## Computed work function, mean nearest-neighbour distance, surface energy and density of states near the Fermi level of selected films that contain nitrogen

Listed are 7 films that contain nitrogen with their work function, mean nearest-neighbour distance, surface energy and density of states near the Fermi level, as calculated by PBE in CP2K.

```
crystal,crystal structure,film,work function (eV),mean nearest-neighbour distance (Å),surface energy (J/m²),DOS within 0.2 eV of the Fermi level (states/eV per atom)
ZrN(110),rock salt,9.7 Å,2.8,2.2260,2.541,0.354
InN(110),rock salt,9.8 Å,4.5,2.2786,1.361,0.157
TiN(110),rock salt,7.5 Å,3.1,2.0307,2.714,0.517
Ti2N(001),I4_1/amd,6.6 Å,3.4,2.0550,1.921,0.734
HfTiN2(110),P4/mmm,8.7 Å,2.4,2.1020,1.414,0.466
TaN(11-20),WC type,10.2 Å,4.5,2.1640,3.187,0.426
TiMoN2(11-20),P-6m2,5.8 Å,4.0,2.0173,2.130,0.854
```

A clear connection between the work function and the mean nearest-neighbour distance is not apparent in these data.